Computed maximum gap near the Fermi level and maximum atomic spin moment for point defects in crystals that contain aluminium

I computed the maximum gap near the Fermi level and maximum atomic spin moment for 12 point defects in crystals that contain aluminium with PBEsol, using VASP, and collect the results in the following table. The structures used here had already been relaxed with PBE.

| crystal | crystal structure | defect | max. gap near the Fermi level (eV) | max. spin moment of an atom (μB) |
|---|---|---|---|---|
| AlF3 | Cmcm | Al vacancy (site 2 of 2), cell of 23 atoms | 6.646 | 0.452 |
| CaAlF5 | C2/c | Pb-doped, cell of 28 atoms | 4.494 | 0.304 |
| Al2O3 | R3m | Al vacancy (6-fold site), cell of 34 atoms | 3.908 | 0.417 |
| AlCl3 | – | 25% Ge, sheet | 3.469 | 0.263 |
| Al3InO6 | R3 | In vacancy, cell of 39 atoms | 3.328 | 0.421 |
| AlH3 | Pnnm | Al vacancy (site 1 of 2), cell of 47 atoms | 2.224 | 0.157 |
| AlInO3 | R3c | In vacancy, cell of 39 atoms | 2.114 | 0.393 |
| AlGaCu2O4 | P-3m1 | Ga vacancy, cell of 31 atoms | 1.338 | 0.237 |
| Al2GaP3 | Cm | Al vacancy (site 4 of 4), cell of 23 atoms | 1.299 | 0.212 |
| Al3As2P | Imm2 | As vacancy, cell of 29 atoms | 0.762 | 0.050 |
| AlInP2 | R3m | Pb-doped, cell of 28 atoms | 0.657 | 0.109 |
| Al5As3P2 | R3m | Al-on-P antisite (site 2 of 2), cell of 70 atoms | 0.455 | 0.152 |

Crystals with a larger maximum atomic spin moment mostly have a larger maximum gap near the Fermi level as well. One counterexample is the In vacancy in Al3InO6 compared with Pb-doped CaAlF5. Its maximum atomic spin moment is larger (0.421 μB versus 0.304 μB), while its maximum gap near the Fermi level is smaller (3.328 eV versus 4.494 eV).